Below are 17 crystals of space group Amm2 that contain oxygen with their volume per atom and formation energy. All values come from PBE calculations run in Quantum ESPRESSO.

| crystal | volume per atom (Å³) | formation energy (eV/atom) |
|---|---|---|
| K4BiSbO5 | 22.599 | -1.3168 |
| CsNbO3 | 19.305 | -2.4194 |
| NbPb2SbO6 | 19.259 | -1.6523 |
| BaSrCu2O4 | 15.983 | -1.6625 |
| TiZnBi2O6 | 15.552 | -1.7717 |
| CaTi2PbSO5 | 15.103 | -2.4509 |
| BaSrZr2O6 | 14.778 | -3.2763 |
| KLaHf2O6 | 14.234 | -3.2808 |
| Ba2TiSnO6 | 14.113 | -2.6307 |
| ScNbGe2O6 | 14.028 | -2.2209 |
| Ca2HfSnO6 | 13.941 | -2.6861 |
| RbTaO3 | 13.667 | -2.5611 |
| NaTaO3 | 12.529 | -2.6343 |
| LiTaO3 | 12.479 | -2.6216 |
| SrTiO3 | 12.316 | -3.1518 |
| Zr3GeO8 | 11.387 | -2.8443 |
| ZrHf2SiO8 | 11.274 | -3.0670 |

Of all entries, K4BiSbO5 reaches the highest formation energy with -1.3168 eV/atom, while KLaHf2O6 stays at -3.2808 eV/atom, the lowest value listed. The formation energy mostly follows the volume per atom. A crystal whose volume per atom is larger usually also has a higher formation energy. The tendency does not hold for BaSrZr2O6 and LiTaO3. With a volume per atom of 14.778 Å³ against 12.479 Å³, BaSrZr2O6 still has a formation energy of -3.2763 eV/atom, which is lower than the -2.6216 eV/atom of LiTaO3. KLaHf2O6 and NaTaO3 form a further exception. KLaHf2O6's volume per atom is larger, at 14.234 Å³ against 12.529 Å³, and still its formation energy is lower: -3.2808 eV/atom against -2.6343 eV/atom for NaTaO3. KLaHf2O6 and ScNbGe2O6 have nearly the same volume per atom (14.234 Å³ and 14.028 Å³) but clearly different formation energies (-3.2808 eV/atom and -2.2209 eV/atom). The mean formation energy is -3.0625 eV/atom for the 3 crystals that contain zirconium and -2.3615 eV/atom for all others.